## Table: effective electron mass, volume per atom and band gap of crystals that contain germanium

For 16 crystals that contain germanium, the table lists effective electron mass, volume per atom and band gap. These are calculated values, obtained with vdW-DF-cx in SIESTA. The mean atomic masses come straight from the chemical formulae rather than from the calculations.

```
crystal       structure  electron mass (mₑ)  volume per atom (Å³)  mean atomic mass (u)  band gap (eV)
GeBi4Te7          P-3m1               0.114                 32.83                150.15           0.43
Ge2PbTe3           Immm               0.105                 29.38                122.54           0.55
Ge2SeS           P2_1/m               0.236                 22.35                 64.07           0.87
GeSnO2           Cmc2_1               0.321                 15.97                 55.83           1.33
HfGeSn2O8          Immm               0.222                 11.99                 51.38           0.97
GeSnO3             C2/m               0.447                 13.47                 47.87           0.62
HfZn4Si2GeN8         P1               0.302                 11.44                 42.55           2.58
ZnGeO2           Cmc2_1               0.337                 11.67                 42.50           1.20
ZrGe2SnO8           P-1               0.285                 10.33                 40.27           2.08
TiGe2O6            C222               1.711                 17.64                 32.12           3.81
Ti2GeO6            C222               3.008                 18.65                 29.37           3.75
Sc2SiGeO7            Cm               2.432                 12.00                 27.51           4.50
SiGeO4             Cmmm               0.317                  8.84                 27.45           2.46
MgAl2GeN4           I-4               0.258                 11.33                 25.87           2.88
Si3GeO8            Pmmm               0.426                  8.41                 23.74           3.40
GeC2O6               C2               0.768                  8.98                 21.41           3.87
```

On the whole, crystals with a larger effective electron mass also have a larger band gap, though not without exceptions. The trend breaks down for GeSnO3 and MgAl2GeN4. Although GeSnO3 has the larger effective electron mass of the two (0.447 mₑ and 0.258 mₑ), its band gap is smaller than that of MgAl2GeN4 (0.62 eV and 2.88 eV). Of all the crystals here, Ti2GeO6 has the largest effective electron mass (3.008 mₑ) and Ge2PbTe3 the smallest (0.105 mₑ). Calculations of this kind can't tell us whether all of these crystals can actually be made, and some of them exist only on paper.